Formation energy, Young's modulus and volume per atom of selected crystals of space group P4/mmm that contain tin

For 14 crystals of space group P4/mmm that contain tin, the formation energy, Young's modulus and volume per atom given below were computed with VASP 6.6.1 at the PBEsol level.

```
crystal	formation energy (eV/atom)	Young's modulus (GPa)	volume per atom (Å³)
Sr2HfSnO6	-2.8997	248.8	13.58
Ba2TaSnO6	-2.6537	201.9	14.51
KLaSn2O6	-2.2366	221.7	13.40
RbLaSn2O6	-2.2206	228.0	13.56
NaLaSn2O6	-2.1888	204.0	13.21
TiSnPb2O6	-1.9234	231.5	12.81
CsSnI2Cl	-1.2232	23.8	42.16
CdSnO2	-0.9804	100.1	14.46
CaSn3SeS3	-0.8736	79.5	24.17
Sn2TeSe	-0.3338	71.6	28.83
AuPdSn4	-0.2884	26.6	23.50
Cd3SnTe4	-0.2715	63.1	27.93
AuSn	-0.0563	17.6	21.14
NiAu2Sn	-0.0236	69.8	16.40
```

A higher Young's modulus is, for the most part, accompanied by a smaller volume per atom. This tendency is not without exceptions. Although Sn2TeSe has the higher Young's modulus (71.6 GPa against 17.6 GPa for AuSn), its volume per atom of 28.83 Å³ is larger than that of AuSn, 21.14 Å³. Similarly, Sr2HfSnO6 and NaLaSn2O6 depart from the trend: although the Young's modulus of Sr2HfSnO6 is higher (248.8 GPa compared with 204.0 GPa), its volume per atom is larger (13.58 Å³ versus 13.21 Å³). In the series NaLaSn2O6 204.0 GPa, KLaSn2O6 221.7 GPa, RbLaSn2O6 228.0 GPa, where a single element is replaced by the next member of its group, the Young's modulus increases at every step.